## Data on crystals that contain sodium: band gaps

This table collects calculated band gaps for 6 crystals that contain sodium, obtained with BLYP as implemented in VASP 6.6.1. With r2SCAN, the crystal structures had been relaxed prior to the calculations reported here. The column of mean atomic mass derives from the chemical formula rather than from the calculations.

```
crystal	band gap (eV)	mean atomic mass (u)
NaSbO3 (cubic perovskite)	0.00	38.5
Na6HgSn2 (C2/m)	0.00	64.0
Na6ZnSn2 (C2/m)	0.00	49.0
NaSbO3 (P4/mbm)	0.92	38.5
NaSbO3 (Cmcm)	1.19	38.5
KNaNb2O6 (R3m)	2.39	34.4
```

On the whole, the mean atomic mass runs against the band gap, with a larger band gap usually accompanied by a lower mean atomic mass.